**Notes on minimum direct gap and formation energy in crystals of space group C2**

Table of minimum direct gap and formation energy, calculated with PBEsol in VASP, covering 13 crystals of space group C2. Mean atomic masses were taken from the formulae and are not outputs of the runs.

```
crystal	minimum direct gap (eV)	formation energy (eV/atom)	mean atomic mass (u)
Sc4ZnCdSe8	1.9	-1.1253	70.7
YSc2In3N6	1.7	-0.8982	50.6
GePb2O6	0.4	-1.1168	64.8
LaLuSi2O7	4.6	-3.2886	43.8
BiSbSe3	0.6	-0.2318	113.5
B3SbO6	4.3	-2.2318	25.0
Na8Ti3SnO12	3.0	-2.3092	26.6
Zn4SiSn3P8	1.2	-0.2017	55.8
Al3InSb2As2	1.1	-0.2234	73.6
Al3InAs2P2	1.5	-0.4234	50.9
TiC2O6	3.4	-1.7219	18.7
LaYTa2O8	4.0	-3.3371	59.8
ZnAl2Te2Se2	1.4	-0.5812	76.1
```

LaLuSi2O7 has the largest minimum direct gap, at 4.6 eV. GePb2O6 has the smallest, at 0.4 eV. On the whole, crystals with a higher formation energy have a smaller minimum direct gap, though not without exception. Against the trend, Zn4SiSn3P8 has a minimum direct gap of 1.2 eV, larger than the 0.4 eV of GePb2O6, even though its formation energy of −0.2017 eV/atom is higher than the −1.1168 eV/atom of GePb2O6.